For 6 point defects in crystals that contain lead, we calculated the outward shift of the neighbours and maximum shift of a host atom with r2SCAN, using GPAW 26.7.0. The results are collected in the following table.

\begin{tabular}{lrrrr}
\hline
crystal & crystal structure & defect & mean outward shift of neighbours (Å) & max. shift of a host atom (Å) \\
\hline
Si10Ge12SnPb & P1 & Si vacancy (site 6 of 10), cell of 23 atoms & -0.3 & 0.5 \\
Au2Pb & cubic Laves & Pb vacancy, cell of 23 atoms & -0.1 & 0.5 \\
Li3Pb & Fm-3m & Pb vacancy, cell of 31 atoms & 0.1 & 0.2 \\
Li2MgPb & Heusler & Mg vacancy, cell of 31 atoms & -0.2 & 0.2 \\
Sn4PbTe5 & I4/mmm & Sn vacancy (site 2 of 2), cell of 29 atoms & 0.0 & 0.2 \\
PbSe & rock salt & Pb-on-Se antisite, cell of 32 atoms & 0.1 & 0.1 \\
\hline
\end{tabular}

The outward shift of the neighbours and the maximum shift of a host atom tend to move in opposite directions: where the outward shift of the neighbours is larger, the maximum shift of a host atom is usually smaller. This does not hold for the Pb vacancy in Au2Pb and the Mg vacancy in Li2MgPb. The outward shift of the neighbours of the Pb vacancy in Au2Pb is larger (-0.1 Å against -0.2 Å), but its maximum shift of a host atom of 0.5 Å is larger than the 0.2 Å of the Mg vacancy in Li2MgPb.